**Density, band gap and mean nearest-neighbour distance of crystals that contain germanium**

Below are 13 crystals that contain germanium. Their density, band gap and mean nearest-neighbour distance were calculated using LDA as implemented in VASP.

```
crystal,structure,density (g/cm³),band gap (eV),mean nearest-neighbour distance (Å)
Ge4SN4O,Cm,4.6,2.7,1.837
GeB4,R-3m,4.1,0.0,1.841
ThGeO4,I4_1/amd,7.3,3.9,1.850
ZrSi4GeN8,R3m,4.9,1.3,1.853
HfGeSn2N4,Cm,7.7,1.1,1.962
GeC,zinc blende,5.9,1.6,1.977
SrGeO3,cubic perovskite,6.4,0.4,2.052
Si3GeSn3Pb2C3,Cm,6.5,0.0,2.158
Ni4SiGe3,Pmn2_1,8.0,0.0,2.290
Ti2Ni2SiGe,Pmn2_1,6.8,0.0,2.376
Si3Ge4Sn,Pmm2,4.5,0.2,2.417
CrGa4Fe2WGe4,I-42m,8.6,0.0,2.479
GaGeSbSe4,I-4m2,6.0,0.0,2.667
```

The mean nearest-neighbour distance hardly separates GeB4 (1.841 Å) from ThGeO4 (1.850 Å), yet their band gaps are 0.0 eV and 3.9 eV. In most cases a crystal with a larger mean nearest-neighbour distance has a smaller band gap.

One exception is SrGeO3, whose mean nearest-neighbour distance of 2.052 Å is larger than the 1.841 Å of GeB4, whilst its band gap, 0.4 eV, is larger than 0.0 eV. The mean band gap is 2.3 eV for the 3 crystals that contain oxygen and 0.4 eV for the others.